Below are 12 crystals of space group R3. The columns give their density and volume per atom. These values come from PET-MAD-S 1.6 calculations in UPET. The mean atomic mass is not a calculated result. It follows from the formula.

| crystal | density (g/cm³) | mean atomic mass (u) | volume per atom (Å³) |
|---|---|---|---|
| W2MoN3 | 11.81 | 84.28 | 11.8 |
| Al4Pt3Ir | 12.78 | 110.67 | 14.4 |
| Li2NbSbO6 | 5.18 | 32.45 | 10.4 |
| Ru4SiGe3 | 9.57 | 81.28 | 14.1 |
| LiPb2BiO6 | 8.64 | 72.63 | 14.0 |
| Co8Si3Ge5 | 8.39 | 57.43 | 11.4 |
| LiV2HO6 | 3.62 | 20.58 | 9.4 |
| Sc3AlO6 | 3.96 | 25.78 | 10.8 |
| FeCu3Si4 | 6.19 | 44.85 | 12.0 |
| Li2NbBiO6 | 6.22 | 41.18 | 11.0 |
| V2CuHO6 | 4.73 | 26.24 | 9.2 |
| SrSiSb | 4.39 | 79.16 | 30.0 |

Crystals with a larger volume per atom mostly have a higher mean atomic mass as well. This is a tendency, not a strict rule. An exception: LiPb2BiO6 has a volume per atom of 14.0 Å³, above the 11.8 Å³ of W2MoN3. Its mean atomic mass, 72.63 u, is lower than the 84.28 u of W2MoN3.